We calculated defect formation energy and density of states near the Fermi level for 8 point defects in crystals that contain copper. The method was PBEsol. The program was VASP 6.6.1. The results are listed below.

| crystal | crystal structure | defect | defect formation energy (eV) | DOS within 0.4 eV of the Fermi level (states/eV per atom) |
|---|---|---|---|---|
| Al6CoNiCu2 | P3m1 | Al vacancy (next to 6 Al, 3 Co and 3 Cu), cell of 29 atoms | 2.88 | 0.318 |
| Al2CuPt | P4/mmm | Cu-on-Pt antisite, cell of 32 atoms | 1.66 | 0.253 |
| MnCuSb | I-4m2 | Cu-on-Sb antisite, cell of 24 atoms | 1.44 | 0.432 |
| TiAl4Cu | Cmmm | Ti-on-Al antisite (site 5 of 5), cell of 24 atoms | 0.64 | 0.514 |
| TiAl2Cu | P4/mmm | Cu vacancy, cell of 31 atoms | 0.53 | 0.498 |
| Al8CdCu3 | Cmmm | Cd-on-Al antisite (next to 5 Al, 2 Cd and 2 Cu), cell of 24 atoms | 0.42 | 0.275 |
| MgCu | P4mm | Mg-on-Cu antisite (13-fold site), cell of 24 atoms | 0.30 | 0.307 |
| AlCu | P4/mmm | Cu vacancy, cell of 31 atoms | 0.27 | 0.277 |

The density of states near the Fermi level ranges from 0.253 states/eV per atom for the Cu-on-Pt antisite in Al2CuPt to 0.514 states/eV per atom for the Ti-on-Al antisite in TiAl4Cu. No clear trend links defect formation energy and density of states near the Fermi level in these data.

The defects here are neutral. Atoms are exchanged with the pure elements in computing their energies.